This table lists the density of states near the Fermi level, maximum atomic spin moment and surface energy of 11 films that contain copper. All values were calculated with PBEsol in VASP.

| crystal | crystal structure | film | DOS within 0.2 eV of the Fermi level (states/eV per atom) | max. spin moment of an atom (μB) | surface energy (J/m²) |
|---|---|---|---|---|---|
| CoNiCu(100) | Imm2 | 4.9 Å | 1.35 | 1.858 | 2.459 |
| CrFeNiCu(110) | P4mm | 3.4 Å | 1.14 | 2.787 | 2.472 |
| CoCuPt2(110) | Pmmm | 6.5 Å | 1.07 | 2.011 | 1.934 |
| Co6Cu(11-20) | R-3m | 4.9 Å | 1.03 | 1.803 | 2.714 |
| CoCu(11-20) | R-3m | 6.2 Å | 0.98 | 1.807 | 2.308 |
| CoCu2Ru(11-20) | P3m1 | 6.4 Å | 0.97 | 1.722 | 2.428 |
| Ni2Cu3(001) | C2/m | 15.9 Å | 0.88 | 0.250 | 2.572 |
| CoCu5(001) | P2/m | 6.2 Å | 0.83 | 1.365 | 1.694 |
| CoCu2Ag(11-20) | P3m1 | 3.9 Å | 0.62 | 1.879 | 1.609 |
| CsCoCuS2(100) | I-4m2 | 5.7 Å | 0.57 | 1.949 | 0.411 |
| SrFeCuO3(010) | Amm2 | 3.9 Å | 0.31 | 2.983 | 0.758 |

In this set, Co6Cu(11-20) has the highest surface energy: 2.714 J/m². CsCoCuS2(100) lies at the other end, with 0.411 J/m². The density of states near the Fermi level and the surface energy tend to rise together in this table. A crystal with a higher density of states near the Fermi level will most often have a higher surface energy. A few may break the pattern. Here is a case that breaks the rule. CoCuPt2(110) has a density of states near the Fermi level of 1.07 states/eV per atom, Ni2Cu3(001) one of 0.88 states/eV per atom. So the density of states near the Fermi level is higher for CoCuPt2(110). Its surface energy is 1.934 J/m², though, and that is lower than 2.572 J/m² for Ni2Cu3(001). Look also at CoNiCu(100) and Co6Cu(11-20). Here CoNiCu(100) has the higher density of states near the Fermi level of the two, with 1.35 states/eV per atom against 1.03 states/eV per atom. Still, its surface energy of 2.459 J/m² is lower than the 2.714 J/m² found for Co6Cu(11-20).